Calculated maximum shift of a host atom, density of states near the Fermi level and outward shift of the neighbours of point defects in crystals that contain platinum

We calculated the maximum shift of a host atom, density of states near the Fermi level and outward shift of the neighbours of 10 point defects in crystals that contain platinum using PBEsol as implemented in VASP. The table below collects the values.

| crystal | crystal structure | defect | max. shift of a host atom (Å) | DOS within 0.4 eV of the Fermi level (states/eV per atom) | mean outward shift of neighbours (Å) |
|---|---|---|---|---|---|
| PdPtSi | I-4m2 | Pt-on-Si antisite, cell of 24 atoms | 0.1 | 0.4 | 0.12 |
| Pt2Si | I4/mmm | Pt-on-Si antisite, cell of 24 atoms | 0.1 | 0.4 | 0.11 |
| PtSe2 | CdI2 type | Se vacancy, cell of 26 atoms | 0.1 | 0.3 | 0.02 |
| Pt2MoSi3 | Pmc2_1 | Pt-on-Mo antisite, cell of 24 atoms | 0.2 | 0.2 | 0.01 |
| ZrPtSi2 | Pmc2_1 | Si vacancy (next to 2 Pt, 4 Si and 4 Zr), cell of 31 atoms | 0.1 | 0.5 | -0.02 |
| Al8CuPtW2 | P4/mmm | Pt-on-Al antisite, cell of 24 atoms | 0.2 | 0.3 | -0.06 |
| PtRuO4 | Cmmm | O vacancy (next to 1 Pt and 2 Ru), cell of 23 atoms | 0.3 | 0.5 | -0.13 |
| CoNiPtSi6 | P3m1 | Pt vacancy, cell of 35 atoms | 0.3 | 0.3 | -0.22 |
| PtTe | R-3m | Pt-on-Te antisite, cell of 28 atoms | 0.3 | 0.5 | -0.24 |
| LiMg2Pt | Heusler | Mg vacancy, cell of 31 atoms | 0.9 | 0.3 | -0.43 |

The outward shift of the neighbours ranged from -0.43 Å for the Mg vacancy in LiMg2Pt to 0.12 Å for the Pt-on-Si antisite in PdPtSi. Broadly, the crystals with the larger outward shifts of the neighbours were those with the smaller maximum shifts of a host atom.

The tendency did not hold for the Pt-on-Mo antisite in Pt2MoSi3 and the Si vacancy in ZrPtSi2. Although the Pt-on-Mo antisite in Pt2MoSi3 had the larger outward shift of the neighbours, 0.01 Å against -0.02 Å, its maximum shift of a host atom was larger (0.2 Å against 0.1 Å). Among the 5 crystals that contain silicon, the outward shift of the neighbours averaged 0.00 Å, against -0.17 Å among the rest.